Below are 14 crystals of space group C2/m. For each, the table gives Young's modulus, volume per atom and longitudinal speed of sound, calculated with PET-OMat-S in UPET 0.3.1.

```
crystal     Young's modulus (GPa)  volume per atom (Å³)  longitudinal speed of sound (km/s)
Mn2Fe3                     197.20                 11.23                               5.796
Zr7HfC8                    379.95                 12.99                               7.670
Sc5Al3N8                   342.90                 10.43                               9.740
LiPSe2                      31.15                 21.59                               3.064
Hf2TaW2C5                  432.07                 11.40                               6.042
Co3RuSi8                   132.37                 13.57                               6.568
Li3Al2NiO6                 206.26                  8.39                               8.029
VCrB2                      517.20                  8.70                               9.699
Sc2Al3GaN6                 358.65                  9.71                               9.562
MnSnS2                      74.28                 20.91                               4.633
Ti5MoC6                    438.60                 10.17                               9.537
Hf2W3Si10                  267.34                 14.62                               5.917
Sc2GaIn2N5                 258.00                 11.84                               6.943
Na2In3AgS6                  58.34                 21.15                               4.189
```

In most cases, the longitudinal speed of sound is lower when the volume per atom is larger. This is a tendency, not a law. One exception is Sc5Al3N8 compared with Li3Al2NiO6. The volume per atom of Sc5Al3N8 is larger (10.43 Å³ against 8.39 Å³). Its longitudinal speed of sound, 9.740 km/s, is still higher than the 8.029 km/s of Li3Al2NiO6. Look also at Zr7HfC8 and Mn2Fe3. With 12.99 Å³, Zr7HfC8 has the larger volume per atom of the two, while Mn2Fe3 has 11.23 Å³. In longitudinal speed of sound, though, Zr7HfC8 comes out higher, with 7.670 km/s against 5.796 km/s for Mn2Fe3. Split the table in two. The 3 crystals that contain aluminium average 9.51 Å³ in volume per atom, the others 14.38 Å³.